### Calculated elastic constant C11 and minimum optical phonon frequency for crystals of space group R3m

For this report, 16 crystals of space group R3m were studied. Their elastic constant C11 and minimum optical phonon frequency, as calculated with PBE+D3(BJ) in VASP 6.6.1, are shown in the table.

| crystal | C11 (GPa) | min. optical phonon at Γ (cm⁻¹) |
|---|---|---|
| ZnGeN2 | 270.2 | 119.5 |
| MoS2 | 234.3 | 286.3 |
| MoSeS | 210.4 | 206.1 |
| CeZrS2O2 | 137.1 | 88.6 |
| ReTeS | 135.9 | 104.6 |
| SbAsSe3 | 104.2 | 57.3 |
| NbSbN2Cl2 | 102.6 | 84.4 |
| ScAsTe2Se | 98.7 | 49.6 |
| BiSbS3 | 97.9 | 49.4 |
| Sc2TeSe2 | 95.2 | 63.0 |
| InSbSe3 | 83.5 | 47.2 |
| InBiTeSe2 | 74.4 | 44.1 |
| Mg2PBr | 69.7 | 55.8 |
| LaYGeI2 | 64.6 | 56.4 |
| GaInTe2 | 58.8 | 38.1 |
| CdPbTe2 | 36.0 | 19.0 |

The minimum optical phonon frequency ranges from 19.0 cm⁻¹ for CdPbTe2 up to 286.3 cm⁻¹ for MoS2. As a rough trend, the elastic constant C11 is higher for crystals whose minimum optical phonon frequency is higher. An exception is LaYGeI2: its minimum optical phonon frequency is higher than that of BiSbS3 (56.4 cm⁻¹ against 49.4 cm⁻¹), yet its elastic constant C11 is lower (64.6 GPa against 97.9 GPa). For the crystals that contain sulfur, 5 in total, the mean minimum optical phonon frequency is 147.0 cm⁻¹. For the rest it is 57.7 cm⁻¹.